# Net spin moment per atom and density of states near the Fermi level, calculated for films with (001) faces that contain nickel

For each of 9 films with (001) faces that contain nickel, the table gives the net spin moment per atom and density of states near the Fermi level as calculated with PBEsol in FLEUR. The crystal structures had been relaxed beforehand with PBE.

| crystal | crystal structure | film | net moment per atom (μB) | DOS within 0.2 eV of the Fermi level (states/eV per atom) |
|---|---|---|---|---|
| Fe2Ni2Pt(001) | – | 13 Å, Pt at the surface | 1.5 | 0.951 |
| NiRh2(001) | – | 12 Å, Ni at the surface | 0.3 | 1.673 |
| MgNiO2(001) | – | 8 Å, Mg at the surface | 0.5 | 0.182 |
| Fe2Ni(001) | I4/mmm | 11.1 Å | 2.0 | 0.970 |
| ZnNiO2(001) | – | 8 Å, Zn at the surface | 0.5 | 0.182 |
| NiO(001) | – | 8 Å, Ni at the surface | 0.8 | 0.718 |
| Fe2Ni3(001) | – | 13 Å, Ni at the surface | 1.5 | 0.983 |
| Ni(001) | fcc | 8.8 Å | 0.7 | 1.754 |
| FeNiCu3(001) | – | 11 Å, Fe at the surface | 0.7 | 0.743 |

The data show no evident relation between the net spin moment per atom and the density of states near the Fermi level. The mean density of states near the Fermi level is 0.361 states/eV per atom over the 3 crystals that contain oxygen and 1.179 states/eV per atom over the remainder.